## Point defects in crystals that contain silicon compared by maximum gap near the Fermi level and maximum atomic spin moment

For 11 point defects in crystals that contain silicon, the maximum gap near the Fermi level and maximum atomic spin moment listed here come from calculations with LDA, carried out in SIESTA 5.4.2. All values refer to crystal structures that were relaxed beforehand with r2SCAN.

```
crystal     crystal structure                                      defect  max. gap near the Fermi level (eV)  max. spin moment of an atom (μB)
Zn4Si3GeN8                 P1  Zn vacancy (site 1 of 4), cell of 31 atoms                                2.88                               0.5
MgSiO3                    R3c                Si vacancy, cell of 39 atoms                                5.42                               0.5
Si3N4                   I-43d                 N vacancy, cell of 27 atoms                                1.91                               0.2
Hf3Si3N8                   C2                  In-doped, cell of 28 atoms                                1.99                               0.2
Ge2SiN4                 I-42d                  In-doped, cell of 28 atoms                                2.22                               0.1
SiGe3O8                    C2                  In-doped, cell of 24 atoms                                3.22                               0.4
TiSiC2                   P3m1                  Sb-doped, cell of 32 atoms                                0.97                               0.1
Y2Si2O7                P2_1/m                  Zr-doped, cell of 44 atoms                                4.75                               0.7
SiO2                     C2/c                  Bi-doped, cell of 24 atoms                                3.96                               0.3
SrSiO3                   C2/c                   B-doped, cell of 30 atoms                                4.05                               0.4
Al2SiO5                  Pnma                   N-doped, cell of 32 atoms                                3.80                               0.8
```

Taken as a group, the 6 crystals that contain oxygen reach an average maximum atomic spin moment of 0.5 μB, whereas the rest average 0.2 μB. There is a general trend linking the two properties. Crystals whose maximum atomic spin moment is larger mostly have a maximum gap near the Fermi level that is larger too. The Zn vacancy in Zn4Si3GeN8 and Bi-doped SiO2 go against the tendency: the Zn vacancy in Zn4Si3GeN8 has the larger maximum atomic spin moment of the two (0.5 μB against 0.3 μB), while its maximum gap near the Fermi level is smaller (2.88 eV against 3.96 eV).